### Computed maximum zone-centre phonon frequency without LO shift, minimum optical phonon frequency and mean nearest-neighbour distance of selected crystals that contain zirconium

For 11 crystals that contain zirconium, the maximum zone-centre phonon frequency without LO shift, minimum optical phonon frequency and mean nearest-neighbour distance were calculated with PBE using VASP 6.6.1, and the results are collected in the table below. The mean atomic mass is not a result of the calculations. It follows directly from the chemical formula.

\begin{tabular}{lrrrrr}
\hline
crystal & structure & mean atomic mass (u) & max. phonon at Γ, no LO shift (cm⁻¹) & min. optical phonon at Γ (cm⁻¹) & mean nearest-neighbour distance (Å) \\
\hline
ZrHfN2 & P4/nmm & 74.4 & 499.2 & 112.95 & 2.26 \\
Ca2ZrSnO6 & Fm-3m & 38.6 & 839.2 & -225.28 & 2.21 \\
KZr2BiO6 & P4/mmm & 52.7 & 742.5 & -159.19 & 2.24 \\
ZrSO & P4/nmm & 46.4 & 550.0 & 160.97 & 2.38 \\
ZrHfSe4 & P-4m2 & 97.6 & 225.3 & -48.39 & 2.69 \\
Zr2NiPtSi4 & Pm & 68.6 & 368.6 & 79.30 & 2.53 \\
Li8ZrO6 & R-3 & 16.2 & 651.9 & 186.70 & 1.94 \\
Sr2ZrTiO6 & Fm-3m & 41.0 & 813.9 & -132.75 & 2.16 \\
SrCaZr2O6 & P4/mmm & 40.6 & 776.3 & -147.08 & 2.24 \\
BaCaZr2O6 & Pmm2 & 45.6 & 719.7 & 82.80 & 2.17 \\
ZrHfCo4Si4 & C2/m & 61.8 & 506.9 & 99.56 & 2.37 \\
\hline
\end{tabular}

The mean nearest-neighbour distance and the mean atomic mass broadly move together. A crystal with a larger mean nearest-neighbour distance will usually have a higher mean atomic mass, though not always. Ca2ZrSnO6 and Sr2ZrTiO6 go against this tendency. The mean nearest-neighbour distance is larger for Ca2ZrSnO6 (2.21 Å) than for Sr2ZrTiO6 (2.16 Å), whereas the mean atomic mass of Ca2ZrSnO6, 38.6 u, is lower than that of Sr2ZrTiO6, 41.0 u. The same is true of ZrSO and ZrHfN2. With a mean nearest-neighbour distance of 2.38 Å, ZrSO sits above ZrHfN2 at 2.26 Å, yet the mean atomic mass of ZrSO (46.4 u) is lower than that of ZrHfN2 (74.4 u). With a mean nearest-neighbour distance of 2.26 Å, ZrHfN2 is very close to SrCaZr2O6 (2.24 Å), but the mean atomic mass differs markedly between the two (74.4 u against 40.6 u). When reading the phonon frequencies, treat any negative value as an imaginary frequency. Such a frequency indicates that this form of the structure is not stable. Calculations of this kind do not tell us whether all of these crystals can actually be made, and some of them exist only on paper.